Computed values of maximum atomic spin moment, substitution energy and gap between filled and empty levels for point defects in crystals that contain oxygen

I used GPAW 26.7.0 with r2SCAN to calculate the maximum atomic spin moment, substitution energy and gap between filled and empty levels of 6 point defects in crystals that contain oxygen. The table collects the results.

```json
[
  {"crystal": "ZnO", "crystal structure": "wurtzite", "defect": "Rh-doped, cell of 36 atoms", "max. spin moment of an atom (μB)": 2.159, "substitution energy (eV)": 4.0, "gap between filled and empty levels (eV)": 0.37},
  {"crystal": "Na3ClO", "crystal structure": "Pm-3m", "defect": "Se-doped, cell of 40 atoms", "max. spin moment of an atom (μB)": 0.100, "substitution energy (eV)": 2.5, "gap between filled and empty levels (eV)": 0.00},
  {"crystal": "SiO2", "crystal structure": "P3_221", "defect": "F-doped, cell of 27 atoms", "max. spin moment of an atom (μB)": 0.300, "substitution energy (eV)": 2.6, "gap between filled and empty levels (eV)": 2.42},
  {"crystal": "Y2TaNbO8", "crystal structure": "C2", "defect": "Zr-doped, cell of 24 atoms", "max. spin moment of an atom (μB)": 0.693, "substitution energy (eV)": 2.0, "gap between filled and empty levels (eV)": 0.45},
  {"crystal": "Si3GeO8", "crystal structure": "C2", "defect": "Al-doped, cell of 24 atoms", "max. spin moment of an atom (μB)": 0.121, "substitution energy (eV)": 2.6, "gap between filled and empty levels (eV)": 0.09},
  {"crystal": "BaMoO4", "crystal structure": "I4_1/a", "defect": "Na-doped, cell of 24 atoms", "max. spin moment of an atom (μB)": 0.080, "substitution energy (eV)": 6.3, "gap between filled and empty levels (eV)": 0.00}
]
```

I find that a larger gap between filled and empty levels usually goes with a larger maximum atomic spin moment here. The tendency does not hold for F-doped SiO2 and Rh-doped ZnO. The gap between filled and empty levels of F-doped SiO2 is larger (2.42 eV against 0.37 eV), but its maximum atomic spin moment (0.300 μB) is smaller than that of Rh-doped ZnO (2.159 μB). For the neutral defects listed, the energies are relative to the pure elements, with which atoms are exchanged.